Crystals that contain zinc: volume per atom and density

The values of volume per atom and density shown here for 12 crystals that contain zinc were obtained from calculations with SevenNet-l3i5, run in SevenNet 0.13.0.

```json
[
  {"crystal": "Zn6WO8 (Fm-3m)", "volume per atom (Å³)": 11.09, "density (g/cm³)": 7.0},
  {"crystal": "ZnCu3F8 (Cmmm)", "volume per atom (Å³)": 11.76, "density (g/cm³)": 4.8},
  {"crystal": "ZnCuO2 (Pmc2_1)", "volume per atom (Å³)": 12.09, "density (g/cm³)": 5.5},
  {"crystal": "CaNdTaZnO6 (F-43m)", "volume per atom (Å³)": 12.82, "density (g/cm³)": 6.8},
  {"crystal": "ZnCu2SnO4 (P-3m1)", "volume per atom (Å³)": 13.69, "density (g/cm³)": 5.7},
  {"crystal": "ZnSiO3 (Pbcm)", "volume per atom (Å³)": 14.44, "density (g/cm³)": 3.3},
  {"crystal": "HfZn2AuPd4 (R-3m)", "volume per atom (Å³)": 16.13, "density (g/cm³)": 12.0},
  {"crystal": "ZnAu (CsCl type)", "volume per atom (Å³)": 16.27, "density (g/cm³)": 13.4},
  {"crystal": "Cu2ZnSnS4 (I-4)", "volume per atom (Å³)": 20.39, "density (g/cm³)": 4.5},
  {"crystal": "ZnCd2HgS4 (P3m1)", "volume per atom (Å³)": 24.92, "density (g/cm³)": 5.2},
  {"crystal": "Zn4CdTe2Se3 (R3m)", "volume per atom (Å³)": 27.16, "density (g/cm³)": 5.3},
  {"crystal": "MgZn2Cd3Te6 (P31m)", "volume per atom (Å³)": 33.86, "density (g/cm³)": 5.1}
]
```

- The volume per atom ranges from 11.09 Å³ for Zn6WO8 to 33.86 Å³ for MgZn2Cd3Te6.
- In this table, volume per atom and density show no clear relation to each other.
- To obtain the density in g/cm³, the mean atomic mass in u is divided by the volume per atom in Å³, and the result is multiplied by 1.6605.

Whether every crystal considered here can be made is not something these calculations can establish, and some exist only on paper.